Listed below are the density, volume per atom and minimum direct gap of 14 crystals of three elements, each computed at the PBE+D3(BJ) level with GPAW.

\begin{tabular}{lrrr}
\hline
crystal & density (g/cm³) & volume per atom (Å³) & minimum direct gap (eV) \\
\hline
LaAlO3 (cubic perovskite) & 6.507 & 10.92 & 3.63 \\
ScB7P8 (P-6m2) & 2.418 & 15.81 & 0.18 \\
MgSn3O4 (Amm2) & 5.369 & 17.18 & 2.04 \\
MgZnCl4 (P2/m) & 2.979 & 21.50 & 4.48 \\
Al3As2P (I-4m2) & 3.301 & 21.94 & 1.81 \\
WTeSe (C2/m) & 9.770 & 22.12 & 1.03 \\
GaInP2 (P3m1) & 4.452 & 22.99 & 0.65 \\
Ga2SeS (P-3m1) & 4.478 & 23.22 & 1.17 \\
ZnCd2Cl6 (P-3m1) & 3.933 & 23.59 & 3.63 \\
Zn2TeSe (P3m1) & 5.537 & 25.29 & 0.57 \\
ZrTiCl8 (P2) & 2.707 & 25.93 & 2.50 \\
GaAlSb2 (P3m1) & 4.887 & 28.90 & 0.25 \\
ZrHfBr8 (P2) & 4.684 & 32.22 & 2.80 \\
CdPbI4 (P2/m) & 5.926 & 38.63 & 2.49 \\
\hline
\end{tabular}

Among these crystals, the density reached its maximum of 9.770 g/cm³ for WTeSe and its minimum of 2.418 g/cm³ for ScB7P8. In this set of crystals, the volume per atom varied without any apparent dependence on the density. The density was obtained as the mean atomic mass divided by the volume per atom. With the mass in u and the volume in Å³, the quotient was multiplied by 1.6605 to give g/cm³.